## Band gap, volume per atom and density of crystals that contain thallium

The band gap, volume per atom and density of 15 crystals that contain thallium were calculated with PBE in SIESTA and are listed below. Unlike the other columns, the mean atomic mass is not a result of the calculations but of the formula.

```
crystal             mean atomic mass (u)  band gap (eV)  volume per atom (Å³)  density (g/cm³)
Mg10GaTl (C2)                      43.10          0.000                 22.57              3.2
TlO4F (F-43m)                      47.90          0.000                 17.04              4.7
NbTlO4 (Cmmm)                      60.21          0.948                 13.85              7.2
Na6ZnTl2 (C2/m)                    68.01          0.000                 30.14              3.7
CsKTl2F6 (F-43m)                   69.48          1.814                 22.79              5.1
MnTl2CoCl6 (P-3m1)                 73.53          0.000                 26.01              4.7
AlTlAsP (P3m1)                     84.31          0.000                 26.14              5.4
Al2GaTlSb4 (P-4m2)                101.89          0.000                 32.61              5.2
TlAuO2 (P6_3/mmc)                 108.34          0.000                 17.41             10.3
NaTl (I4_1/amd)                   113.69          0.000                 28.62              6.6
NaTl (Cmmm)                       113.69          0.000                 29.33              6.4
TlS (I4/mcm)                      118.22          0.000                 26.11              7.5
TlSe (I4/mcm)                     141.68          0.000                 29.42              8.0
CsTlI2 (P-3m1)                    147.77          2.974                 51.87              4.7
InTlPb2I6 (Amm2)                  149.50          1.960                 43.30              5.7
```

Range of the volume per atom: from 13.85 Å³ for NbTlO4 to 51.87 Å³ for CsTlI2. In most cases, the crystal with the higher mean atomic mass also has the larger volume per atom. Counterexample: TlAuO2 and Na6ZnTl2. Mean atomic mass: 108.34 u and 68.01 u. Volume per atom: 17.41 Å³ and 30.14 Å³. So TlAuO2 has the higher mean atomic mass and yet the smaller volume per atom. Some of these crystals exist only on paper, and calculations of this kind do not show which of them can be made.